## Table of mean nearest-neighbour distance and surface energy for films with (100) faces

Each row is one of 10 films with (100) faces. The columns give the mean nearest-neighbour distance and surface energy. These were calculated in SevenNet 0.13.0 with SevenNet-l3i5.

```
crystal,crystal structure,film,mean nearest-neighbour distance (Å),surface energy (J/m²)
SiO2(100),rutile,19.0 Å,1.76,1.04
MgSiO3(100),C2/m,5.2 Å,1.78,0.87
MgZnO2(100),Pmn2_1,6.5 Å,1.93,1.09
ZrHfO4(100),I-4m2,6.0 Å,2.00,0.91
HfO2(100),Pca2_1,10.4 Å,2.01,1.09
Ti5WC6(100),C2/m,19.2 Å,2.14,1.83
CuSe2(100),Pnnm,7.5 Å,2.39,0.22
MnAlGe(100),P4/nmm,7.7 Å,2.51,1.26
TiW2(100),Fmmm,9.5 Å,2.62,3.78
Ca6MgAu(100),C2/m,17.7 Å,3.04,0.23
```

Knowing the mean nearest-neighbour distance does not help to predict the surface energy in this set. The mean nearest-neighbour distance is largest for Ca6MgAu(100) (3.04 Å) and smallest for SiO2(100) (1.76 Å).